For 10 crystals of two elements, the density and volume per atom were calculated with PBEsol+D3, using GPAW 26.7.0. The results are given in the following table. The column for the mean atomic mass was determined by the formula of each compound, not by the calculations.

| crystal | structure | density (g/cm³) | volume per atom (Å³) | mean atomic mass (u) |
|---|---|---|---|---|
| SiO2 | rutile | 4.21 | 7.89 | 20 |
| ZrB2 | P6/mmm | 6.31 | 9.90 | 38 |
| AlCu3 | Fm-3m | 7.79 | 11.60 | 54 |
| RbAu | CsCl type | 7.80 | 30.06 | 141 |
| AlRu | CsCl type | 8.23 | 12.91 | 64 |
| PbTe | rock salt | 8.55 | 32.50 | 167 |
| Fe3Ge | Cu3Au type | 8.78 | 11.35 | 60 |
| TiRh3 | Cu3Au type | 11.01 | 13.45 | 89 |
| TiAu | WC type | 12.81 | 15.87 | 122 |
| Au3Pd | Cu3Au type | 17.98 | 16.10 | 174 |

The density was highest for Au3Pd, at 17.98 g/cm³, and lowest for SiO2, at 4.21 g/cm³. A tendency was apparent for the mean atomic mass to be higher in crystals whose density was higher. A comparison of Fe3Ge and RbAu gave a contrary result: Fe3Ge had a higher density (8.78 g/cm³, against 7.80 g/cm³ for RbAu), but its mean atomic mass was lower (60 u, against 141 u). RbAu was less dense than Fe3Ge even though its atoms were heavier. The explanation was the volume per atom, which was 30.06 Å³ for RbAu compared with 11.35 Å³ for Fe3Ge. TiRh3 and PbTe also departed from the tendency: the density of TiRh3 was higher (11.01 g/cm³ compared with 8.55 g/cm³), but its mean atomic mass (89 u) was lower than the mean atomic mass of PbTe (167 u). Because the volume per atom of PbTe (32.50 Å³) exceeded that of TiRh3 (13.45 Å³), PbTe had the lower density in spite of its heavier atoms. Separating the 3 crystals that contain gold from the others gave a mean density of 12.86 g/cm³ for the former and 7.84 g/cm³ for the latter.